**Crystals of space group Cmmm and their volume per atom and density**

The table below lists the volume per atom and density of 6 crystals of space group Cmmm, calculated with PET-MAD-S 1.6 in UPET 0.3.1.

```
crystal  volume per atom (Å³)  density (g/cm³)
W2MoS8O                  25.9             3.93
Zr2Ag                    20.7             7.78
CaCdF4                   15.5             4.07
Zr3HfC4                  13.0             7.98
WMoO4                    11.0             8.65
RhIrO4                   10.5             9.44
```

Among these crystals, RhIrO4 has the smallest volume per atom (10.5 Å³) and W2MoS8O the largest (25.9 Å³). As a rule, the larger the volume per atom, the lower the density, though not without exceptions. CaCdF4 and Zr2Ag break the rule: Zr2Ag has a larger volume per atom (20.7 Å³ against 15.5 Å³) and still a higher density (7.78 g/cm³ against 4.07 g/cm³). Why is Zr2Ag denser than CaCdF4 when its atoms take up more room? Density is mean atomic mass divided by volume per atom, and the mean atomic mass of Zr2Ag is 97 u, compared with 38 u for CaCdF4. That explains it.